### Table of computed surface energy, density of states near the Fermi level and work function for films that contain zirconium

For 13 films that contain zirconium, the surface energy, density of states near the Fermi level and work function given here were obtained from calculations with PBE, performed in Quantum ESPRESSO.

| crystal | crystal structure | film | surface energy (J/m²) | DOS within 0.2 eV of the Fermi level (states/eV per atom) | work function (eV) |
|---|---|---|---|---|---|
| ZrHf2CN2(010) | Imm2 | 6.9 Å | 1.5 | 0.29 | 2.56 |
| Zr3NbC4(11-20) | R-3m | 8.2 Å | 3.1 | 0.31 | 3.41 |
| ZrTa2C3(010) | Pmmn | 4.6 Å | 1.7 | 0.35 | 3.15 |
| Zr2CN(010) | C2/m | 4.9 Å | 3.1 | 0.42 | 3.18 |
| Zr2HfCN2(010) | Immm | 4.6 Å | 1.6 | 0.45 | 2.55 |
| Zr2NbN3(10-10) | P-3m1 | 11.1 Å | 2.3 | 0.46 | 3.78 |
| ZrTiN2(100) | Pmmn | 6.2 Å | 2.3 | 0.48 | 3.48 |
| ZrTiC2(11-20) | R-3m | 4.8 Å | 3.3 | 0.49 | 3.69 |
| ZrTiSi4(010) | P2_1/m | 5.4 Å | 1.6 | 0.53 | 4.30 |
| Zr2Hf2N3(11-20) | R3m | 8.0 Å | 2.2 | 0.54 | 3.39 |
| ZrNbN2(11-20) | P-6m2 | 6.1 Å | 2.3 | 0.55 | 3.76 |
| ZrTaC2(10-10) | R-3m | 4.7 Å | 3.7 | 0.66 | 4.19 |
| ZrBrCl(100) | P4/nmm | 9.3 Å | -0.3 | 0.92 | 3.73 |

The highest density of states near the Fermi level in the table belongs to ZrBrCl(100), with 0.92 states/eV per atom. The lowest density of states near the Fermi level is that of ZrHf2CN2(010), with 0.29 states/eV per atom. As a rule, though with some deviations, the crystals whose density of states near the Fermi level is higher are also those whose work function is larger. One deviation concerns Zr2Hf2N3(11-20) and Zr2NbN3(10-10). The density of states near the Fermi level is higher for Zr2Hf2N3(11-20), at 0.54 states/eV per atom against 0.46 states/eV per atom, but the work function of Zr2Hf2N3(11-20), 3.39 eV, is smaller than that of Zr2NbN3(10-10), 3.78 eV. Another exception concerns ZrBrCl(100), whose density of states near the Fermi level of 0.92 states/eV per atom is higher than the 0.53 states/eV per atom of ZrTiSi4(010), while its work function of 3.73 eV is nonetheless smaller than the 4.30 eV of ZrTiSi4(010). For ZrTiSi4(010) the density of states near the Fermi level is 0.53 states/eV per atom and for Zr2Hf2N3(11-20) it is 0.54 states/eV per atom, almost the same value, while the work function amounts to 4.30 eV for the former and 3.39 eV for the latter.